The values of maximum shift of a host atom and outward shift of the neighbours shown here for 9 titanium vacancies were obtained from calculations with PET-OMat-S, run in UPET 0.3.1.

```
crystal    crystal structure                                                                                defect  max. shift of a host atom (Å)  mean outward shift of neighbours (Å)
ZrTiO4                  Pmma                                                          Ti vacancy, cell of 47 atoms                          0.482                                  0.28
Ti5SiN8                  I-4                                            Ti vacancy (site 1 of 2), cell of 27 atoms                          0.168                                  0.11
TiNb3N4                P-6m2                                                          Ti vacancy, cell of 31 atoms                          0.117                                  0.11
HfTi3CN3                 R3m  Ti vacancy (site 1 of 3), +4.5% biaxial strain in the (0001) plane, cell of 31 atoms                          0.108                                  0.10
Hf2Ti2CN3                R3m                                    Ti vacancy (next to 3 C and 3 N), cell of 31 atoms                          0.099                                  0.08
TiNbB2                  Amm2                                                          Ti vacancy, cell of 27 atoms                          0.103                                  0.04
Ti2N                P4_2/mnm                                                          Ti vacancy, cell of 23 atoms                          0.116                                  0.04
TiAl3                   C2/m                                                          Ti vacancy, cell of 23 atoms                          0.051                                 -0.01
Ti3Al8Mo                Amm2                                            Ti vacancy (site 3 of 3), cell of 35 atoms                          0.086                                 -0.04
```

The largest maximum shift of a host atom in the table belongs to the Ti vacancy in ZrTiO4 (0.482 Å), the smallest to the Ti vacancy in TiAl3 (0.051 Å). There is a general tendency for a larger maximum shift of a host atom to go with a larger outward shift of the neighbours. The comparison of the Ti vacancy in Ti2N with the Ti vacancy in Hf2Ti2CN3 runs against the tendency: the maximum shift of a host atom of the Ti vacancy in Ti2N is larger (0.116 Å against 0.099 Å), whereas its outward shift of the neighbours is smaller (0.04 Å against 0.08 Å).